Films with (110) faces: work function, density of states near the Fermi level and mean nearest-neighbour distance

The 16 films with (110) faces in the following table are characterised by their work function, density of states near the Fermi level and mean nearest-neighbour distance, each value being the result of a calculation with PBEsol in GPAW.

```
crystal           crystal structure                     film  work function (eV)  DOS within 0.2 eV of the Fermi level (states/eV per atom)  mean nearest-neighbour distance (Å)
TiAu4(110)                     I4/m                    4.6 Å                4.81                                                       0.84                                 2.72
ScZrGa2(110)                   Pmmm                    7.2 Å                4.07                                                       0.80                                 2.82
CdSe(110)                         –   8 Å, Se at the surface                5.02                                                       0.08                                 2.65
Ru2SiGe(110)                 P4/mmm                    8.3 Å                4.90                                                       0.48                                 2.50
FeCoPd(110)                    I4mm                    3.9 Å                4.84                                                       1.16                                 2.36
Ti6Zn2HgSn3(110)                  –   7 Å, Zn at the surface                4.23                                                       0.98                                 2.79
NaInPtPb(110)                 F-43m                    4.9 Å                3.13                                                       0.40                                 2.82
PtRu(110)                    P4/mmm                    7.6 Å                5.46                                                       1.55                                 2.60
Cs(110)                           –   8 Å, Cs at the surface                2.04                                                       1.19                                 5.37
LiBi(110)                    P4/mmm                   16.5 Å                3.85                                                       0.30                                 3.07
TiNbRu2(110)                Heusler                    4.4 Å                4.38                                                       0.90                                 2.53
MoSiGe(110)                    C2/m                    6.0 Å                4.92                                                       0.66                                 2.54
TaC(110)                          –   8 Å, Ta at the surface                4.21                                                       0.35                                 2.03
AlCu(110)                    P4/mmm                   11.8 Å                4.56                                                       0.34                                 2.56
Nb2W3Si10(110)                    –  11 Å, Nb at the surface                3.76                                                       0.42                                 2.58
CoNiSi4(110)               I4_1/amd                    5.7 Å                4.95                                                       0.58                                 2.29
```

The densities of states near the Fermi level range from 0.08 states/eV per atom for CdSe(110) up to 1.55 states/eV per atom for PtRu(110). In this table the density of states near the Fermi level does not follow the work function in any evident manner. Ru2SiGe(110) and FeCoPd(110) have nearly the same work function, 4.90 eV and 4.84 eV, but their densities of states near the Fermi level differ clearly, at 0.48 states/eV per atom and 1.16 states/eV per atom. The 3 crystals that contain ruthenium have a mean density of states near the Fermi level of 0.98 states/eV per atom, whereas the others average 0.62 states/eV per atom.